## Table: effective electron mass and band gap of crystals that contain iodine

This table covers 8 crystals that contain iodine. It shows effective electron mass and band gap. These were computed with LDA, using CP2K 2026.2. The structures used here come from an earlier relaxation with r2SCAN.

```
crystal             electron mass (mₑ)  band gap (eV)
K4Na4ICl3O2 (Amm2)               0.373            1.0
Bi4I3BrO4 (Pm)                   0.572            1.6
Bi4IBr3O4 (Pm)                   0.685            1.9
BiIO (Pnma)                      0.455            1.7
Bi2IBrO2 (Pmn2_1)                0.501            1.8
Cs4GeSnI7Cl5 (P1)                0.403            0.4
K4Na4I3ClO2 (Amm2)               0.318            1.2
Cs4GeSnICl11 (Cm)                0.517            1.5
```

The largest effective electron mass in the table belongs to Bi4IBr3O4. The smallest belongs to K4Na4I3ClO2. Band gap and effective electron mass tend to go together. Where the band gap is larger, the effective electron mass is usually larger too. BiIO and Cs4GeSnICl11 are one exception. The band gap of BiIO is larger (1.7 eV against 1.5 eV). But its effective electron mass is smaller (0.455 mₑ against 0.517 mₑ). Bi2IBrO2 and Bi4I3BrO4 are another exception. The band gap of Bi2IBrO2 is larger, 1.8 eV against 1.6 eV. Yet its effective electron mass is smaller: 0.501 mₑ against 0.572 mₑ. The mean effective electron mass is 0.586 mₑ for the 3 crystals that contain bromine, and 0.413 mₑ for the others.